# Computed degrees of spin polarisation near the Fermi level for crystals that contain manganese

I calculated the degrees of spin polarisation near the Fermi level of 16 crystals that contain manganese with PBE in FLEUR MaX-R8.1, and the table below lists the results. Unlike the other columns, the mean atomic mass is not computed but read off the formula.

| crystal | mean atomic mass (u) | degree of spin polarisation (%) |
|---|---|---|
| MnTe (NiAs type) | 91.3 | 0.68 |
| Mn3Fe2O5 (R-3m) | 35.6 | 4.83 |
| Mn4P (Pm-3m) | 50.1 | 6.33 |
| MnFe6Pt (Cmmm) | 73.1 | 17.22 |
| Mn3ZnN (Pm-3m) | 48.8 | 22.44 |
| Mn2GaAg4Pb (R-3m) | 102.3 | 22.55 |
| MnZnNiSn (P4mm) | 74.4 | 28.62 |
| Mn3CuAu2Sn2 (Amm2) | 107.5 | 38.06 |
| MnPd (CsCl type) | 80.7 | 39.36 |
| MnCu3 (P4/mmm) | 61.4 | 44.67 |
| MnFe7 (Cmmm) | 55.7 | 47.24 |
| MnFe3CoPd3 (P-4m2) | 75.1 | 47.37 |
| MnAlCoSn (F-43m) | 64.9 | 49.19 |
| Mn2FeCo (P4/mmm) | 56.2 | 80.11 |
| Mn2HgIr4Ge (R-3m) | 144.0 | 87.00 |
| MnCo2Ge (Heusler) | 61.4 | 96.32 |

Of all rows, MnCo2Ge shows the highest degree of spin polarisation near the Fermi level, at 96.32 %. The lowest degree of spin polarisation near the Fermi level belongs to MnTe, at 0.68 %. There is no clear trend linking the degree of spin polarisation near the Fermi level to the mean atomic mass across these rows. Mn3ZnN and Mn2GaAg4Pb have nearly the same degree of spin polarisation near the Fermi level (22.44 % and 22.55 %), but clearly different mean atomic masses (48.8 u and 102.3 u).